**Calculated volume per atom, density and formation energy for crystals that contain copper**

For 16 crystals that contain copper, we calculated the volume per atom, density and formation energy with PBEsol in VASP, and the results are listed in the table. The mean atomic mass follows from the formula of each crystal and was not calculated.

| crystal | volume per atom (Å³) | density (g/cm³) | formation energy (eV/atom) | mean atomic mass (u) |
|---|---|---|---|---|
| LiCuO2 (P3m1) | 9.430 | 4.51 | -1.01 | 25.6 |
| TiAl8CoCu2 (P422) | 14.995 | 4.15 | -0.17 | 37.5 |
| Al6Cu3Pt (Pm) | 14.935 | 6.09 | -0.39 | 54.8 |
| ScCuSeS (Pmm2) | 21.871 | 4.17 | -1.05 | 54.9 |
| Hf2CdCuO6 (R3) | 12.026 | 8.68 | -2.40 | 62.9 |
| TiNbCu4 (F-43m) | 13.300 | 8.22 | 0.05 | 65.8 |
| CdCu2GeSe2S2 (C2) | 20.958 | 5.29 | -0.38 | 66.8 |
| Al2CuPt (P2_1) | 13.887 | 9.34 | -0.65 | 78.1 |
| CuAg2Br3 (P-3m1) | 21.216 | 6.77 | -0.31 | 86.5 |
| LiGa2CuTe4 (I-4) | 27.857 | 5.37 | -0.40 | 90.0 |
| TaCuSe3 (Amm2) | 19.927 | 8.02 | -0.26 | 96.3 |
| GaCu2AgTe4 (I-42m) | 26.808 | 6.31 | -0.11 | 101.9 |
| NiCu2Ir2Ru3 (C222) | 12.791 | 14.17 | 0.17 | 109.2 |
| CuAuSn2 (Pnnm) | 20.491 | 10.09 | -0.14 | 124.5 |
| CuPt (C2) | 13.381 | 16.05 | -0.10 | 129.3 |
| CuAu2Sn3 (P-3m1) | 21.078 | 10.68 | -0.18 | 135.6 |

In most cases, going to a crystal with a higher density also brings a higher mean atomic mass. A counterexample is Hf2CdCuO6, which has a higher density than LiGa2CuTe4 (8.68 g/cm³ against 5.37 g/cm³) and still a mean atomic mass that is lower (62.9 u against 90.0 u). Although the atoms of LiGa2CuTe4 are heavier than those of Hf2CdCuO6, LiGa2CuTe4 is the less dense of the two. This comes from the volume per atom: 27.857 Å³ for LiGa2CuTe4 against 12.026 Å³ for Hf2CdCuO6. Since density is mass per volume, the larger volume outweighs the larger mass. Among the crystals that contain platinum, of which there are 3, the density averages 10.49 g/cm³. The rest of the table averages 7.42 g/cm³.